### Data set: mean nearest-neighbour distance, bulk modulus and density of crystals that contain arsenic

This table lists the mean nearest-neighbour distance, bulk modulus and density of 9 crystals that contain arsenic. We calculate all values with GFN1-xTB in tblite 0.8.0.

```
crystal            mean nearest-neighbour distance (Å)  bulk modulus (GPa)  density (g/cm³)
In4As3P (I-42m)                                 2.6002               56.10            5.365
In7As5P2 (R3m)                                  2.6064               56.56            5.330
In6SbAsP4 (C2)                                  2.6047               58.32            5.021
Ga2InAsP2 (Imm2)                                2.4564               67.80            4.560
Al2In2AsP3 (Pmm2)                               2.4290               67.69            3.952
Al2AsP (P-3m1)                                  2.5452               83.87            3.895
Al5B2As5P2 (R3m)                                2.2532               85.31            3.682
Al6As5P (P3m1)                                  2.4033               68.43            3.637
Al5GaAsP5 (Pmm2)                                2.3952               69.22            2.788
```

The table's highest density belongs to In4As3P (5.365 g/cm³), its lowest to Al5GaAsP5 (2.788 g/cm³). The density and the bulk modulus tend to move in opposite directions: a higher density usually comes with a lower bulk modulus.

The tendency does not hold for Al2AsP and Al6As5P. Although Al2AsP has a higher density (3.895 g/cm³, against 3.637 g/cm³ for Al6As5P), its bulk modulus of 83.87 GPa is higher than the 68.43 GPa of Al6As5P. A further exception involves Al5B2As5P2 and Al5GaAsP5. Al5B2As5P2 has the higher density (3.682 g/cm³ against 2.788 g/cm³), but its bulk modulus is higher (85.31 GPa against 69.22 GPa). The mean density is 3.591 g/cm³ among the 5 crystals that contain aluminium and 5.069 g/cm³ among the others. Nearly equal densities (3.952 g/cm³ for Al2In2AsP3, 3.895 g/cm³ for Al2AsP) go with clearly different bulk moduli (67.69 GPa and 83.87 GPa).